### Calculated formation energy, density and mean nearest-neighbour distance of crystals that contain carbon

This entry collects 14 crystals that contain carbon. For each one, the formation energy, density and mean nearest-neighbour distance were calculated with optB88-vdW, and the runs were done in CP2K 2026.2.

```json
[
  {"crystal": "HfTa3C4", "structure": "Pmmm", "formation energy (eV/atom)": -0.8946, "density (g/cm³)": 14.0, "mean nearest-neighbour distance (Å)": 2.237},
  {"crystal": "TiTa3C4", "structure": "Pmmm", "formation energy (eV/atom)": -0.8696, "density (g/cm³)": 12.2, "mean nearest-neighbour distance (Å)": 2.205},
  {"crystal": "Ta3Nb2C5", "structure": "Immm", "formation energy (eV/atom)": -0.7252, "density (g/cm³)": 11.7, "mean nearest-neighbour distance (Å)": 2.230},
  {"crystal": "TiTa2VC2", "structure": "Pm", "formation energy (eV/atom)": -0.6510, "density (g/cm³)": 10.4, "mean nearest-neighbour distance (Å)": 2.099},
  {"crystal": "HfNb2CN2", "structure": "P3m1", "formation energy (eV/atom)": -1.3062, "density (g/cm³)": 9.9, "mean nearest-neighbour distance (Å)": 2.230},
  {"crystal": "Hf6GeSnC6", "structure": "R3m", "formation energy (eV/atom)": -0.2466, "density (g/cm³)": 9.2, "mean nearest-neighbour distance (Å)": 2.191},
  {"crystal": "Ti2NbMoC4", "structure": "R3m", "formation energy (eV/atom)": -0.6756, "density (g/cm³)": 6.6, "mean nearest-neighbour distance (Å)": 2.185},
  {"crystal": "ZrNbSiC", "structure": "R3m", "formation energy (eV/atom)": -0.5781, "density (g/cm³)": 6.1, "mean nearest-neighbour distance (Å)": 2.374},
  {"crystal": "WSi3C4", "structure": "P3m1", "formation energy (eV/atom)": 0.0191, "density (g/cm³)": 5.9, "mean nearest-neighbour distance (Å)": 1.911},
  {"crystal": "TiNbAlC", "structure": "P-6m2", "formation energy (eV/atom)": -0.6926, "density (g/cm³)": 5.2, "mean nearest-neighbour distance (Å)": 2.322},
  {"crystal": "TiNbAlC", "structure": "P-3m1", "formation energy (eV/atom)": -0.6813, "density (g/cm³)": 5.2, "mean nearest-neighbour distance (Å)": 2.334},
  {"crystal": "Ti6AlSiC4", "structure": "P-6m2", "formation energy (eV/atom)": -0.9097, "density (g/cm³)": 4.4, "mean nearest-neighbour distance (Å)": 2.221},
  {"crystal": "Si6GeC5", "structure": "P3m1", "formation energy (eV/atom)": -0.0617, "density (g/cm³)": 3.3, "mean nearest-neighbour distance (Å)": 1.940},
  {"crystal": "Na6TeC", "structure": "P-6m2", "formation energy (eV/atom)": 0.0942, "density (g/cm³)": 2.3, "mean nearest-neighbour distance (Å)": 2.717}
]
```

Within this table, the mean nearest-neighbour distance and the formation energy look unrelated. The largest mean nearest-neighbour distance in the table belongs to Na6TeC, at 2.717 Å. At the other end, WSi3C4 has the smallest mean nearest-neighbour distance, at 1.911 Å. A similar mean nearest-neighbour distance does not guarantee a similar formation energy. Compare Hf6GeSnC6 (2.191 Å, -0.2466 eV/atom) with Ti6AlSiC4 (2.221 Å, -0.9097 eV/atom).